### Crystals of space group I-4: density and net spin moment per atom

For 18 crystals of space group I-4, we calculated the density and net spin moment per atom. The calculations used PBE and were carried out in VASP. Calculations like these cannot tell whether every one of these crystals can actually be made. Some of them exist only on paper.

| crystal | density (g/cm³) | net moment per atom (μB) |
|---|---|---|
| VCrS4 | 2.5 | 0.50 |
| LiMnPO4 | 2.9 | 0.71 |
| LiFePO4 | 3.0 | 0.57 |
| CuSO4 | 3.2 | 0.17 |
| LiMnAsO4 | 3.4 | 0.71 |
| LiFeAsO4 | 3.5 | 0.57 |
| LiNiAsO4 | 3.7 | 0.29 |
| BaCoSnS4 | 3.7 | 0.43 |
| CaMgNi4O8 | 4.6 | 0.29 |
| BaFeSnTe4 | 5.1 | 0.57 |
| MnGaCu2Se4 | 5.2 | 0.50 |
| BaCoSnTe4 | 5.4 | 0.43 |
| BaSrRuSnO6 | 6.6 | 0.20 |
| ZrHfTiNbO8 | 6.7 | 0.03 |
| BaSrCuWO6 | 7.0 | 0.09 |
| TaOsP2O8 | 7.6 | 0.25 |
| TaOsAs2O8 | 7.9 | 0.06 |
| TaOsSb2O8 | 7.9 | 0.06 |

- Among the crystals, 3 contain manganese. Their mean net spin moment per atom is 0.64 μB, compared with 0.30 μB for the others.
- There is a clear tendency here. The net spin moment per atom is usually smaller when the density is higher.
- MnGaCu2Se4 and CuSO4 go against this tendency. MnGaCu2Se4 has the higher density, 5.2 g/cm³ against 3.2 g/cm³. Yet its net spin moment per atom is larger, 0.50 μB against 0.17 μB.